Lattice parameter a and density of crystals with the cubic perovskite structure that contain chlorine

The workflow computed lattice parameter a and density for 6 crystals with the cubic perovskite structure that contain chlorine. It used PBE as the method and VASP 6.6.1 as the program. The results are collected in the following table. The mean atomic mass is fixed by the composition. The calculations play no part in it.

```json
[
  {"crystal": "RbSbCl3", "a (Å)": 5.542, "density (g/cm³)": 3.06, "mean atomic mass (u)": 63},
  {"crystal": "AgPdCl3", "a (Å)": 4.997, "density (g/cm³)": 4.27, "mean atomic mass (u)": 64},
  {"crystal": "RbCrCl3", "a (Å)": 5.891, "density (g/cm³)": 1.98, "mean atomic mass (u)": 49},
  {"crystal": "CaBiCl3", "a (Å)": 5.641, "density (g/cm³)": 3.27, "mean atomic mass (u)": 71},
  {"crystal": "TlPdCl3", "a (Å)": 5.355, "density (g/cm³)": 4.51, "mean atomic mass (u)": 83},
  {"crystal": "NbAgCl3", "a (Å)": 4.978, "density (g/cm³)": 4.13, "mean atomic mass (u)": 61}
]
```

The lattice parameter a is largest for RbCrCl3 (5.891 Å) and smallest for NbAgCl3 (4.978 Å). Crystals with a higher density mostly have a smaller lattice parameter a. Compare TlPdCl3 with NbAgCl3. The density is 4.51 g/cm³ for TlPdCl3 and 4.13 g/cm³ for NbAgCl3, so it is higher for TlPdCl3. The lattice parameter a is 5.355 Å for TlPdCl3 and 4.978 Å for NbAgCl3, which is larger for TlPdCl3.